For 10 crystals of space group Fm-3m that contain oxygen, the lattice parameter a and band gap were calculated with r2SCAN+SOC, using the unnamed plane-wave code. The results are given in the table below.

| crystal | a (Å) | band gap (eV) |
|---|---|---|
| KZr2BiO6 | 8.28 | 0.70 |
| KHf2BiO6 | 8.22 | 0.79 |
| KTi2BiO6 | 7.79 | 1.46 |
| Sr2LiReO6 | 7.85 | 2.11 |
| TiSnPb2O6 | 8.01 | 2.81 |
| Sr2TiSnO6 | 7.97 | 3.57 |
| Ba2CaTeO6 | 8.41 | 4.17 |
| Ba2ZrSnO6 | 8.33 | 4.79 |
| Sr2HfSnO6 | 8.17 | 4.87 |
| Sr2ZrSnO6 | 8.20 | 5.01 |

The largest lattice parameter a in the table belongs to Ba2CaTeO6, at 8.41 Å, and the smallest to KTi2BiO6, at 7.79 Å. Within this table, the lattice parameter a and the band gap appear to be unrelated. For KHf2BiO6 and Sr2ZrSnO6, the lattice parameter a is nearly equal (8.22 Å and 8.20 Å), while the band gap differs markedly (0.79 eV and 5.01 eV).